The effective electron mass and band gap of 6 crystals of four elements were obtained from LAK calculations run in VASP, and the results are tabulated here. Before these calculations, all structures had been relaxed with PBEsol. The column of mean atomic mass was derived from the formulas alone.

```
crystal     structure  electron mass (mₑ)  mean atomic mass (u)  band gap (eV)
Nb2AgBiO6        Pmm2                0.44                    60          0.303
AlGa3Ag4O8       R-3m                0.40                    50          1.563
ScAl2InN4       P-42m                0.30                    34          3.149
CaTiMoO6         P312                2.59                    31          3.111
Ca3SbPO8          R3m                0.48                    31          4.040
Al4GaBN6           Cm                0.35                    23          4.862
```

Of the crystals in the table, Al4GaBN6 had the largest band gap, at 4.862 eV, and Nb2AgBiO6 the smallest, at 0.303 eV. In most cases, a larger band gap went with a lower mean atomic mass. ScAl2InN4 and CaTiMoO6 went against this. With a band gap of 3.149 eV, ScAl2InN4 exceeded CaTiMoO6, at 3.111 eV, yet the mean atomic mass of ScAl2InN4 was 34 u and thus higher than the 31 u of CaTiMoO6.